Surface energy, work function and density of states near the Fermi level of films with (010) faces

The calculations cover 11 films with (010) faces. They were run with PBEsol in SIESTA 5.4.2. The table collects the resulting surface energy, work function and density of states near the Fermi level.

| crystal | crystal structure | film | surface energy (J/m²) | work function (eV) | DOS within 0.2 eV of the Fermi level (states/eV per atom) |
|---|---|---|---|---|---|
| FeNiF4(010) | Cmmm | 6.7 Å | 0.478 | 5.4 | 0.968 |
| AuSe(010) | C2/m | 7.5 Å | 0.947 | 4.8 | 0.310 |
| VRuO4(010) | P2_1/c | 7.2 Å | 1.358 | 5.4 | 0.702 |
| AgAu3(010) | C2/m | 7.2 Å | 1.550 | 4.6 | 0.288 |
| PdPtSi2(010) | Pmn2_1 | 11.1 Å | 1.915 | 4.9 | 0.304 |
| NiPtGe2(010) | Pmc2_1 | 6.1 Å | 2.017 | 4.6 | 0.626 |
| TiNbSi4(010) | Amm2 | 5.3 Å | 2.263 | 4.4 | 0.652 |
| HfTiSi4(010) | Amm2 | 5.4 Å | 2.349 | 4.3 | 0.810 |
| WMoSi4(010) | Cmmm | 7.8 Å | 2.773 | 4.4 | 0.475 |
| TiCoMo(010) | Ima2 | 11.7 Å | 3.060 | 3.3 | 1.183 |
| ZrHf2WC4(010) | C2/m | 8.0 Å | 3.401 | 3.3 | 0.304 |

Crystals with a higher surface energy mostly have a smaller work function. This is a tendency, not a strict rule. Compare VRuO4(010) with AuSe(010). The surface energy of VRuO4(010) is higher, 1.358 J/m² against 0.947 J/m². But the work function of VRuO4(010) is larger, 5.4 eV against 4.8 eV.